### Crystals that contain magnesium: band gaps

The table below gives the band gaps of 8 crystals that contain magnesium, calculated with HSE06@PBE in GPAW. Prior to these calculations, all structures had been relaxed using r2SCAN. Mean atomic masses are included for reference. They are fixed by the composition and do not come from the calculations.

```
crystal               mean atomic mass (u)  band gap (eV)
Mg4HfSiO8 (C2/m)                     30.84            5.2
Mg3Zn5O8 (Pm)                        32.99            3.4
Mg2CdO3 (R3)                         34.84            3.0
MgZn3O4 (Cmc2_1)                     35.56            3.1
Mg2Ge (antifluorite)                 40.41            0.5
MgTe (wurtzite)                      75.95            3.2
Mg3Hg3SeS5 (P3m1)                    76.16            1.0
MgZn2Te3 (Imm2)                      89.64            2.4
```

On balance, a larger band gap goes with a lower mean atomic mass in this set. One departure from the trend involves MgTe and Mg2CdO3. The band gap is 3.2 eV for MgTe and 3.0 eV for Mg2CdO3, whereas the mean atomic mass is 75.95 u and 34.84 u respectively, so the mean atomic mass of MgTe is higher despite its larger band gap. Among the crystals that contain oxygen, 4 in all, the mean band gap comes to 3.7 eV, whereas the other entries give a mean of 1.8 eV.